The table below lists the minimum optical phonon frequency and elastic constant C44 of 14 crystals of space group P4/nmm, all calculated with PET-MAD-S 1.6 in UPET.

| crystal | min. optical phonon at Γ (cm⁻¹) | C44 (GPa) |
|---|---|---|
| TaCu | 116.64 | 56 |
| TaNbN | 106.10 | 108 |
| LaTeF | 62.53 | 33 |
| BaSrF4 | 67.49 | 31 |
| CaIF | 58.24 | 14 |
| TiRuGe | 145.92 | 68 |
| WMoSi4 | 96.35 | 188 |
| SrSiN2 | 150.54 | 91 |
| TaRuN | 88.08 | 152 |
| RbZnBi | 39.93 | 10 |
| BaGaGeF | 54.32 | 16 |
| LiBe2Ge2 | 72.93 | 30 |
| TiNbN2 | 104.15 | 83 |
| LiBe2GePb | 21.91 | 18 |

- Among these crystals, SrSiN2 has the highest minimum optical phonon frequency (150.54 cm⁻¹). The lowest value, 21.91 cm⁻¹, is found for LiBe2GePb.
- Next, compare elastic constant C44 and minimum optical phonon frequency. In this table, a higher elastic constant C44 usually goes along with a higher minimum optical phonon frequency.
- Exceptions do occur, such as WMoSi4 compared with TiRuGe. With 188 GPa against 68 GPa, WMoSi4 has the higher elastic constant C44, but its minimum optical phonon frequency (96.35 cm⁻¹) is lower than that of TiRuGe (145.92 cm⁻¹).
- For a further exception, take TaRuN and TaCu. You would expect TaRuN, with the higher elastic constant C44 of 152 GPa against 56 GPa, to follow the trend. Its minimum optical phonon frequency, however, is lower: 88.08 cm⁻¹ for TaRuN compared with 116.64 cm⁻¹ for TaCu.